Calculated volume per atom, formation energy and density of crystals of space group Cm

We calculate the volume per atom, formation energy and density of 8 crystals of space group Cm with PBEsol, using the unnamed code, and collect the results in the table below. The mean atomic mass is not a result of the calculations. It follows directly from the formula.

| crystal | volume per atom (Å³) | formation energy (eV/atom) | density (g/cm³) | mean atomic mass (u) |
|---|---|---|---|---|
| TiRuW2O8 | 11.2 | -2.01 | 7.937 | 53.72 |
| Mg3HgTeS3 | 25.4 | -0.99 | 4.065 | 62.16 |
| Cd8Te6SeS | 32.1 | -0.42 | 5.746 | 110.99 |
| TaW4Si7Ge3 | 14.0 | -0.33 | 10.516 | 88.72 |
| GaB3P2N2 | 11.0 | -0.22 | 3.636 | 24.01 |
| AlGa2InSb2AsP | 26.2 | -0.19 | 4.997 | 78.83 |
| Ge2BiSbTe2Se3 | 27.7 | -0.17 | 6.457 | 107.57 |
| Pb4Se3S5 | 26.4 | 0.00 | 6.420 | 102.17 |

You can see a tendency for the volume per atom to be larger where the mean atomic mass is higher. TaW4Si7Ge3 and Mg3HgTeS3 go against the tendency. The mean atomic mass of TaW4Si7Ge3 is higher (88.72 u, compared with 62.16 u), and still its volume per atom is smaller: 14.0 Å³ compared with 25.4 Å³. Averaged over the 3 crystals that contain selenium, the volume per atom comes to 28.7 Å³. The other crystals give a mean of 17.6 Å³. The volume per atom is largest for Cd8Te6SeS, at 32.1 Å³, and smallest for GaB3P2N2, at 11.0 Å³.